Calculated with PBE in VASP 6.6.1, the band gap and minimum optical phonon frequency of 6 crystals that contain lutetium are listed here. The mean atomic masses are fixed by the formulas and were not calculated.

| crystal | band gap (eV) | mean atomic mass (u) | min. optical phonon at Γ (cm⁻¹) |
|---|---|---|---|
| LuInAu2 (Heusler) | 0.000 | 171 | 68.86 |
| LuAuSn (half-Heusler) | 0.000 | 164 | 123.10 |
| LuNi2Ge2 (I4/mmm) | 0.000 | 88 | 69.12 |
| RbLuSO (R3m) | 2.148 | 77 | 64.56 |
| LuNiSb (half-Heusler) | 0.185 | 118 | 152.99 |
| LuTaO4 (R-3m) | 2.622 | 70 | -66.55 |

Band gap and mean atomic mass tend to move in opposite directions in this table. The tendency fails for LuNiSb and LuNi2Ge2: band gap 0.185 eV against 0.000 eV, mean atomic mass 118 u against 88 u. The crystal with the larger band gap, LuNiSb, has the higher mean atomic mass. With PBE, calculated band gaps usually come out smaller than measured. The table lists some phonon frequencies as negative. These are imaginary frequencies and show that this form of the structure is not stable.